### Table of formation energy, maximum zone-centre phonon frequency without LO shift and mean nearest-neighbour distance for crystals of space group P-3m1

I calculated the formation energy, maximum zone-centre phonon frequency without LO shift and mean nearest-neighbour distance of 9 crystals of space group P-3m1 with r2SCAN+rVV10, using the unnamed plane-wave code, and collected the results in the following table. Unlike the other columns, the mean atomic mass did not come from the calculations, since it follows from the formula alone.

```json
[
  {"crystal": "In2Ge2Te5", "formation energy (eV/atom)": -0.2324, "max. phonon at Γ, no LO shift (cm⁻¹)": 192.0, "mean nearest-neighbour distance (Å)": 2.88, "mean atomic mass (u)": 112.54},
  {"crystal": "Nb2SnS6", "formation energy (eV/atom)": -1.0060, "max. phonon at Γ, no LO shift (cm⁻¹)": 391.0, "mean nearest-neighbour distance (Å)": 2.51, "mean atomic mass (u)": 55.21},
  {"crystal": "GeSb4Te7", "formation energy (eV/atom)": -0.1173, "max. phonon at Γ, no LO shift (cm⁻¹)": 174.7, "mean nearest-neighbour distance (Å)": 3.01, "mean atomic mass (u)": 121.07},
  {"crystal": "AlInCu2O4", "formation energy (eV/atom)": -1.7351, "max. phonon at Γ, no LO shift (cm⁻¹)": 769.1, "mean nearest-neighbour distance (Å)": 1.89, "mean atomic mass (u)": 41.61},
  {"crystal": "NbSnS4", "formation energy (eV/atom)": -0.8926, "max. phonon at Γ, no LO shift (cm⁻¹)": 383.0, "mean nearest-neighbour distance (Å)": 2.52, "mean atomic mass (u)": 56.64},
  {"crystal": "NbSn3S8", "formation energy (eV/atom)": -0.7003, "max. phonon at Γ, no LO shift (cm⁻¹)": 340.8, "mean nearest-neighbour distance (Å)": 2.52, "mean atomic mass (u)": 58.79},
  {"crystal": "Ga2CuS4", "formation energy (eV/atom)": -0.6806, "max. phonon at Γ, no LO shift (cm⁻¹)": 444.7, "mean nearest-neighbour distance (Å)": 2.27, "mean atomic mass (u)": 47.32},
  {"crystal": "NbPt3S8", "formation energy (eV/atom)": -0.6002, "max. phonon at Γ, no LO shift (cm⁻¹)": 348.7, "mean nearest-neighbour distance (Å)": 2.40, "mean atomic mass (u)": 77.89},
  {"crystal": "Hf3NbS8", "formation energy (eV/atom)": -1.6909, "max. phonon at Γ, no LO shift (cm⁻¹)": 344.1, "mean nearest-neighbour distance (Å)": 2.51, "mean atomic mass (u)": 73.74}
]
```

The highest formation energy in the table was found for GeSb4Te7, at -0.1173 eV/atom, while the lowest formation energy was that of AlInCu2O4, at -1.7351 eV/atom. Crystals with a higher formation energy tended to have a higher mean atomic mass as well. Ga2CuS4 and Hf3NbS8 went against this. With -0.6806 eV/atom, Ga2CuS4 had a higher formation energy than Hf3NbS8, which had -1.6909 eV/atom. Even so, the mean atomic mass of Ga2CuS4, 47.32 u, was lower than that of Hf3NbS8, 73.74 u.